The volume per atom and maximum zone-centre phonon frequency without LO shift of crystals that contain cobalt

Here are 10 crystals that contain cobalt, each with its volume per atom and maximum zone-centre phonon frequency without LO shift. None of these numbers is measured. They come from MEAM calculations that I ran in LAMMPS.

```
crystal            volume per atom (Å³)  max. phonon at Γ, no LO shift (cm⁻¹)
Co7Pd3 (P3m1)                     12.35                                 323.0
FeCo (WC type)                    11.44                                 309.8
MnCoNi6 (C2/m)                    11.15                                 309.4
Co2Pd (CdI2 type)                 12.46                                 302.7
Mn3Fe9Co4 (Pmmm)                  11.73                                 297.1
Fe5Co2 (C2/m)                     11.54                                 292.6
Fe3Co3Ni4 (P4mm)                  11.32                                 286.3
Fe4CoNi2 (R-3m)                   11.61                                 285.3
CoCu3 (Cmcm)                      11.76                                 242.9
Co3Cu4 (R-3m)                     11.63                                 230.9
```

Here the volume per atom and the maximum zone-centre phonon frequency without LO shift appear to go their own ways. The largest volume per atom in the table belongs to Co2Pd, at 12.46 Å³, and the smallest to MnCoNi6, at 11.15 Å³. Averaging the volume per atom gives 11.36 Å³ for the 3 crystals that contain nickel and 11.84 Å³ for all the others.